# Crystals that contain germanium: net spin moments per atom

The values of net spin moments per atom in the table come from PBEsol calculations in Quantum ESPRESSO on 11 crystals that contain germanium. The formula alone fixes the mean atomic mass, so the calculations do not affect it. Such calculations cannot settle whether each crystal here can be made, and a few of them exist only on paper.

| crystal | structure | mean atomic mass (u) | net moment per atom (μB) |
|---|---|---|---|
| CoGe | R-3m | 65.8 | 0.08 |
| Co4SiGe | P2_1/m | 56.1 | 0.18 |
| Fe2SiGe3 | Fmm2 | 59.6 | 0.00 |
| Fe3Ni6Si2Ge | P-3m1 | 54.0 | 0.78 |
| Sr2MnGeO6 | P-3m1 | 39.9 | 0.30 |
| Co3MoGe4 | R3 | 70.4 | 0.09 |
| Mn3Ge | P6_3/mmc | 59.4 | 1.12 |
| Mn2CoRhGe2 | P-6m2 | 69.5 | 1.06 |
| CoPt5Si2Ge | Pm | 129.2 | 0.07 |
| Mn3Fe3Ge2 | P-6m2 | 59.7 | 1.28 |
| MnAgGe | I4/mmm | 78.5 | 1.03 |

We find no clear link between the mean atomic mass and the net spin moment per atom in this set. The mean atomic mass barely separates Fe2SiGe3 (59.6 u) from Mn3Fe3Ge2 (59.7 u), yet their net spin moment per atom differs clearly, at 0.00 μB and 1.28 μB.